Crystals that contain titanium and their minimum direct gaps

We calculated the minimum direct gaps of 12 crystals that contain titanium. The method was PBE. The calculations ran in SIESTA 5.4.2. These calculations start from structures relaxed with r2SCAN. The mean atomic mass was not calculated. It is taken from the formula.

| crystal | mean atomic mass (u) | minimum direct gap (eV) |
|---|---|---|
| BaNaTiBiO6 (F-43m) | 51.32 | 0.69 |
| BaSrTi2O6 (Fm-3m) | 41.67 | 1.79 |
| HfTi3O8 (Pmmm) | 37.51 | 1.82 |
| Ba4Ti3O10 (Cmce) | 50.17 | 2.09 |
| Sr2Ti3PbO9 (P4/mmm) | 44.67 | 2.15 |
| SrSc2TiO6 (R32) | 32.14 | 2.35 |
| BaCaZrTiO6 (F-43m) | 41.25 | 2.37 |
| BaSrHfTiO6 (Cm) | 54.73 | 2.46 |
| ZrTiO4 (P2_1) | 33.85 | 2.60 |
| ZrTiO4 (P2_12_12) | 33.85 | 2.72 |
| BaSrZrTiO6 (Pmm2) | 46.00 | 2.85 |
| Zr2HfTiO8 (Amm2) | 44.73 | 2.93 |

In this table the mean atomic mass and the minimum direct gap show no clear relation. Split the table into two groups. The 5 crystals that contain zirconium have a mean minimum direct gap of 2.69 eV. The rest have a mean of 1.91 eV.

Keep in mind that some of these crystals exist only on paper. The calculations do not show which of them can be made.